# Crystals that contain titanium: calculated mean nearest-neighbour distance, Poisson's ratio, transverse speed of sound and minimum optical phonon frequency

For 17 crystals that contain titanium, the mean nearest-neighbour distance, Poisson's ratio, transverse speed of sound and minimum optical phonon frequency were calculated with MACE-MPA-0. The program used was MACE. The table below shows the results.

| crystal | mean nearest-neighbour distance (Å) | Poisson's ratio | transverse speed of sound (km/s) | min. optical phonon at Γ (cm⁻¹) |
|---|---|---|---|---|
| Hf2TiNbO8 (P2) | 2.0220 | 0.383 | 2.4 | 80.69 |
| Ti6GaPb (Pm-3) | 2.6160 | 0.329 | 2.5 | 92.35 |
| Ti2ZnAg (P4/mmm) | 2.7989 | 0.336 | 2.5 | 95.14 |
| HfTi2NbO8 (P2) | 1.9832 | 0.392 | 2.6 | 67.51 |
| TiNb2Ru3 (P4/mmm) | 2.7027 | 0.361 | 2.6 | 58.08 |
| TiAlCoIr (Pmmm) | 2.6015 | 0.350 | 2.7 | 133.42 |
| TiTaAl2 (P4/mmm) | 2.8073 | 0.312 | 3.0 | 111.80 |
| Ti2AlAs (Imm2) | 2.5882 | 0.341 | 3.1 | 87.17 |
| HfTi2TaO8 (Imm2) | 1.9914 | 0.311 | 3.5 | 49.81 |
| Ti5GeSnC5 (Cm) | 2.1084 | 0.293 | 3.9 | 113.42 |
| Ti2Al3Ni (Pmm2) | 2.6989 | 0.283 | 3.9 | 86.79 |
| TiNbO4 (Pmn2_1) | 2.0040 | 0.329 | 3.9 | 45.68 |
| Zr2TiSiO8 (I-4m2) | 1.8041 | 0.337 | 4.0 | 125.27 |
| Zr2Ti2NbN5 (C2/m) | 2.1681 | 0.308 | 4.1 | 99.17 |
| TiMoN2 (Pmm2) | 2.1521 | 0.327 | 4.5 | 195.25 |
| ZrTi2VSi8 (Pmm2) | 2.5027 | 0.209 | 4.7 | 98.16 |
| Ti2Si3C5 (R3m) | 1.9451 | 0.312 | 4.8 | 84.98 |

Crystals with a higher Poisson's ratio mostly have a lower transverse speed of sound. This is a tendency, not a strict rule. Compare Zr2TiSiO8 and TiTaAl2. Zr2TiSiO8 has the higher Poisson's ratio, 0.337 against 0.312. Its transverse speed of sound, however, is higher: 4.0 km/s against 3.0 km/s. For the 3 crystals that contain zirconium, the mean Poisson's ratio is 0.285, compared with 0.333 for the others.